Calculated Young's modulus and volume per atom of crystals that contain barium

The table lists the Young's modulus and volume per atom of 10 crystals that contain barium, calculated with PBEsol in GPAW 26.7.0.

```
crystal,structure,Young's modulus (GPa),volume per atom (Å³)
Ba3Si2,P4_32_12,45.18,32.42
Ba2HfO4,I4/mmm,161.35,16.55
Ba2TiO4,I4/mmm,152.58,15.10
BaHfTe3,Pnma,62.90,33.02
BaSn2PbO6,Fm-3m,233.38,13.73
Ba2TeS5,Cmm2,68.77,24.90
Ba2AsCl,R-3m,41.34,35.33
BaPb2,CdI2 type,42.72,36.47
Ba2BiPO6,Fm-3m,191.33,13.49
Ba2AlGaSi2H2,Cm,98.01,20.29
```

Across the table, the volume per atom ranged from 13.49 Å³ for Ba2BiPO6 to 36.47 Å³ for BaPb2. In general, the Young's modulus was lower where the volume per atom was larger. Ba2HfO4 and Ba2TiO4 went against this tendency. Ba2HfO4 had the larger volume per atom (16.55 Å³ against 15.10 Å³), yet its Young's modulus (161.35 GPa) was higher than that of Ba2TiO4 (152.58 GPa).